# On the effective hole mass and volume per atom of crystals of three elements

For 15 crystals of three elements, the effective hole mass and volume per atom were calculated with PBE using VASP, and the results are gathered in the following table.

```json
[
  {"crystal": "MgSiO3", "structure": "P2_1/c", "hole mass (mₑ)": 7.2, "volume per atom (Å³)": 10.77},
  {"crystal": "Mg2GeO4", "structure": "P-3m1", "hole mass (mₑ)": 4.6, "volume per atom (Å³)": 11.36},
  {"crystal": "TaNbO5", "structure": "P2_1/m", "hole mass (mₑ)": 2.4, "volume per atom (Å³)": 14.10},
  {"crystal": "Na3BiSe3", "structure": "P2_13", "hole mass (mₑ)": 1.6, "volume per atom (Å³)": 26.30},
  {"crystal": "K4I3Cl", "structure": "Pm-3m", "hole mass (mₑ)": 1.2, "volume per atom (Å³)": 43.50},
  {"crystal": "CdPbS2", "structure": "R3m", "hole mass (mₑ)": 1.0, "volume per atom (Å³)": 30.79},
  {"crystal": "Mg5Zn2O7", "structure": "I4/mmm", "hole mass (mₑ)": 0.9, "volume per atom (Å³)": 9.77},
  {"crystal": "K6HgTe4", "structure": "P6_3mc", "hole mass (mₑ)": 0.8, "volume per atom (Å³)": 41.81},
  {"crystal": "K5Ca2P3", "structure": "I4/mmm", "hole mass (mₑ)": 0.6, "volume per atom (Å³)": 31.89},
  {"crystal": "ZnBeS2", "structure": "P3m1", "hole mass (mₑ)": 0.6, "volume per atom (Å³)": 17.29},
  {"crystal": "Tl3SbS3", "structure": "R3m", "hole mass (mₑ)": 0.5, "volume per atom (Å³)": 30.35},
  {"crystal": "Al4PN3", "structure": "Pm", "hole mass (mₑ)": 0.4, "volume per atom (Å³)": 12.72},
  {"crystal": "AgSbO2", "structure": "Pmc2_1", "hole mass (mₑ)": 0.3, "volume per atom (Å³)": 15.50},
  {"crystal": "LiAu7O4", "structure": "C2/m", "hole mass (mₑ)": 0.3, "volume per atom (Å³)": 17.40},
  {"crystal": "YAlN2", "structure": "P4/mmm", "hole mass (mₑ)": 0.2, "volume per atom (Å³)": 12.25}
]
```

The effective hole mass offers little guidance as to the volume per atom here, since the two show no clear connection across the table. The mean effective hole mass is 4.2 mₑ among the 3 crystals that contain magnesium and 0.8 mₑ among those that do not.